Calculated values of minimum optical phonon frequency, maximum zone-centre phonon frequency without LO shift and elastic constant C11 for crystals of three elements

The table below lists the minimum optical phonon frequency, maximum zone-centre phonon frequency without LO shift and elastic constant C11 of 6 crystals of three elements. I calculated all values with PBEsol+D3(BJ) in GPAW.

```json
[
  {"crystal": "NaCdF3 (cubic perovskite)", "min. optical phonon at Γ (cm⁻¹)": -127, "max. phonon at Γ, no LO shift (cm⁻¹)": 476, "C11 (GPa)": 135},
  {"crystal": "MgZnSe2 (P-6m2)", "min. optical phonon at Γ (cm⁻¹)": -89, "max. phonon at Γ, no LO shift (cm⁻¹)": 335, "C11 (GPa)": 89},
  {"crystal": "Al3AsP2 (P3m1)", "min. optical phonon at Γ (cm⁻¹)": 72, "max. phonon at Γ, no LO shift (cm⁻¹)": 447, "C11 (GPa)": 153},
  {"crystal": "GaBP2 (P3m1)", "min. optical phonon at Γ (cm⁻¹)": 103, "max. phonon at Γ, no LO shift (cm⁻¹)": 720, "C11 (GPa)": 216},
  {"crystal": "GaBP2 (R3m)", "min. optical phonon at Γ (cm⁻¹)": 114, "max. phonon at Γ, no LO shift (cm⁻¹)": 735, "C11 (GPa)": 211},
  {"crystal": "GaAl3N4 (P-43m)", "min. optical phonon at Γ (cm⁻¹)": 242, "max. phonon at Γ, no LO shift (cm⁻¹)": 716, "C11 (GPa)": 289}
]
```

As a tendency, the elastic constant C11 and the minimum optical phonon frequency rise together in this table. NaCdF3 and MgZnSe2 go against this: with 135 GPa against 89 GPa, NaCdF3 has the higher elastic constant C11, while its minimum optical phonon frequency (-127 cm⁻¹) is lower than that of MgZnSe2 (-89 cm⁻¹). Of the crystals in the table, 3 contain gallium. Their mean elastic constant C11 is 239 GPa, while the others average 126 GPa. I follow the usual convention here and write imaginary phonon frequencies as negative numbers. Any negative value in the table therefore marks a structure that is not stable in this form.